**Work function and density of states near the Fermi level of films with (001) faces: calculated values**

The table lists the work function and density of states near the Fermi level of 13 films with (001) faces, which I calculated with revPBE in GPAW 26.7.0. The geometries used here had been relaxed with PBEsol in advance.

| crystal | crystal structure | film | work function (eV) | DOS within 0.2 eV of the Fermi level (states/eV per atom) |
|---|---|---|---|---|
| CoP(001) | Pnma | 8.2 Å | 4.98 | 0.355 |
| VO2(001) | P4_2/mnm | 7.0 Å | 4.54 | 0.436 |
| Au4Pd(001) | C2/m | 6.0 Å | 4.55 | 0.342 |
| Cd2Au3(001) | C2/m | 14.2 Å | 4.16 | 0.254 |
| Cd3Cu2O5(001) | – | 12 Å, Cu at the surface | 5.64 | 0.702 |
| Fe3NiB4(001) | – | 8 Å, Ni at the surface | 4.87 | 0.651 |
| Si3SnC6(001) | – | 8 Å, Sn at the surface | 3.80 | 0.201 |
| Al3B2N5(001) | – | 10 Å, B at the surface | 6.97 | 0.105 |
| HfSi(001) | Pnma | 7.8 Å | 3.92 | 0.772 |
| FeB(001) | Pnma | 4.0 Å | 4.47 | 0.379 |
| NiB(001) | Cmcm | 10.4 Å | 5.10 | 0.283 |
| In2Sn(001) | – | 7 Å, In at the surface | 3.88 | 0.479 |
| Au(001) | fcc | 16.3 Å | 4.91 | 0.263 |

There is no clear pattern connecting the work function with the density of states near the Fermi level in these data.